This table holds transverse speed of sound, band gap, elastic constant C13 and elastic constant C44 of 9 crystals that contain tellurium. Each value is a PBEsol result from the unnamed code. Calculated with PBEsol, band gaps are mostly smaller than measured.

```
crystal	transverse speed of sound (km/s)	band gap (eV)	C13 (GPa)	C44 (GPa)
AgInTe2 (R3m)	1.33	0.000	28	9.78
Sm2TeS2 (P-3m1)	1.80	0.000	36	26.48
Pb3TeSeS (P3m1)	1.89	0.330	40	47.36
CdPb3Te2Se2 (R3m)	1.59	0.472	41	27.01
La2TeS2 (P-3m1)	2.15	1.764	42	35.12
In2CuAsTe2 (I-4m2)	1.94	0.000	43	30.24
LaBiTeO2 (I4mm)	2.03	0.849	44	21.75
Nb3Te4 (P6_3/m)	2.43	0.000	54	61.73
Ni3Sn2Te2 (R-3m)	2.04	0.000	60	48.01
```

Of all entries, Ni3Sn2Te2 shows the highest elastic constant C13 (60 GPa) and AgInTe2 the lowest (28 GPa). Sorting by transverse speed of sound brings out a trend. A higher transverse speed of sound generally means a higher elastic constant C13. Against the trend, La2TeS2 has a higher transverse speed of sound than LaBiTeO2, 2.15 km/s against 2.03 km/s, and an elastic constant C13 that is lower, 42 GPa against 44 GPa. LaBiTeO2 and Ni3Sn2Te2 have nearly the same transverse speed of sound, 2.03 km/s and 2.04 km/s. Their elastic constant C13 differs clearly: 44 GPa against 60 GPa.